# Point defects in crystals that contain silicon and their maximum gap near the Fermi level and defect formation energy

Below are maximum gap near the Fermi level and defect formation energy of 12 point defects in crystals that contain silicon, calculated with r2SCAN using GPAW.

| crystal | crystal structure | defect | max. gap near the Fermi level (eV) | defect formation energy (eV) |
|---|---|---|---|---|
| SiGeN2O | Cc | Si-on-Ge antisite, cell of 30 atoms | 4.6 | -2.8 |
| Si14GeSn | P-42m | Ge-on-Si antisite (site 3 of 5), cell of 32 atoms | 0.5 | 0.0 |
| SiGe | C2/m | Ge-on-Si antisite (site 3 of 3), cell of 36 atoms | 0.7 | 0.0 |
| SiGeSn2 | P-4m2 | Si-on-Ge antisite, cell of 32 atoms | 0.3 | 0.2 |
| SiGe3C4 | Cm | C vacancy (site 4 of 4), cell of 31 atoms | 0.2 | 3.0 |
| SiGe5N8 | Pm | Cu interstitial, cell of 29 atoms | 2.1 | 3.7 |
| Si5Ge3 | Amm2 | Ge interstitial, cell of 33 atoms | 0.6 | 4.3 |
| SiGeO4 | P-42_1m | O interstitial, cell of 25 atoms | 3.9 | 4.6 |
| Si7SnC8 | Cm | C vacancy (site 5 of 8), cell of 31 atoms | 0.4 | 4.8 |
| Si2GeN4 | P2_1/m | Ge vacancy, cell of 27 atoms | 2.5 | 9.3 |
| Zr2SiGeO8 | I-4 | Zr vacancy (site 2 of 2), cell of 23 atoms | 2.8 | 17.6 |
| Hf2SiGeO8 | I-4 | Hf vacancy (site 1 of 2), cell of 23 atoms | 3.4 | 17.8 |

Defect formation energy does not follow maximum gap near the Fermi level in any clear way here. For the 4 entries that contain oxygen, the mean defect formation energy comes to 9.3 eV, while the rest come to 3.2 eV. The defect formation energy is highest for the Hf vacancy in Hf2SiGeO8 and lowest for the Si-on-Ge antisite in SiGeN2O, at 17.8 eV and -2.8 eV respectively.